**Results for crystals of space group I4/m: mean nearest-neighbour distance, density of states near the Fermi level, c-axis Drude plasma energy and lattice parameter c**

We calculate mean nearest-neighbour distance, density of states near the Fermi level, c-axis Drude plasma energy and lattice parameter c for 6 crystals of space group I4/m with PBE, running VASP, and list the results below.

| crystal | mean nearest-neighbour distance (Å) | DOS within 0.2 eV of the Fermi level (states/eV per atom) | c-axis Drude plasma energy (eV) | c (Å) |
|---|---|---|---|---|
| CrAu4 | 2.878 | 0.5 | 5.47 | 4.09 |
| MnAu4 | 2.861 | 0.3 | 6.25 | 4.02 |
| VAu4 | 2.845 | 0.9 | 3.65 | 4.04 |
| W4Mo | 2.753 | 0.5 | 7.29 | 3.18 |
| AgW4 | 2.746 | 0.8 | 5.06 | 3.21 |
| TiW4 | 2.741 | 0.6 | 6.23 | 3.17 |

For the c-axis Drude plasma energy, W4Mo leads the table with 7.29 eV, and VAu4 comes last with 3.65 eV. The table shows the density of states near the Fermi level mostly running against the c-axis Drude plasma energy: higher c-axis Drude plasma energy, lower density of states near the Fermi level. Compare W4Mo with MnAu4: the c-axis Drude plasma energy of W4Mo is higher (7.29 eV against 6.25 eV), and still its density of states near the Fermi level is higher, at 0.5 states/eV per atom against 0.3 states/eV per atom. The 3 crystals that contain tungsten have a mean c-axis Drude plasma energy of 6.19 eV. The others average 5.12 eV. A close match in c-axis Drude plasma energy (6.25 eV for MnAu4, 6.23 eV for TiW4) goes with a clear difference in density of states near the Fermi level (0.3 states/eV per atom against 0.6 states/eV per atom).